### Calculated band gap, surface energy and electron affinity of films with (001) faces

The band gap, surface energy and electron affinity listed here for 6 films with (001) faces are calculated values. We obtained them with r2SCAN in VASP.

| crystal | crystal structure | film | band gap (eV) | surface energy (J/m²) | electron affinity (eV) |
|---|---|---|---|---|---|
| RuS2(001) | Pnnm | 14.4 Å | 0.3 | 1.6 | 4.7 |
| Li9Bi2Sb(001) | Immm | 7.0 Å | 0.9 | 0.6 | 3.3 |
| PbS(001) | rock salt | 14.9 Å | 1.1 | 0.2 | 3.3 |
| GaAs(001) | Pa-3 | 6.9 Å | 1.6 | 0.3 | 3.9 |
| ThGeO4(001) | I4_1/a | 11.5 Å | 4.5 | 1.1 | 2.5 |
| HfO2(001) | P2_1/c | 10.5 Å | 4.7 | 1.8 | 2.8 |

The largest band gap here is that of HfO2(001), 4.7 eV, and the smallest is that of RuS2(001), 0.3 eV. As a rule, the band gap is smaller where the electron affinity is larger. This is a tendency, not a strict law. GaAs(001) and Li9Bi2Sb(001) are an example where the tendency fails: the electron affinity of GaAs(001) is larger (3.9 eV against 3.3 eV), and still its band gap, 1.6 eV, is larger than the 0.9 eV found for Li9Bi2Sb(001).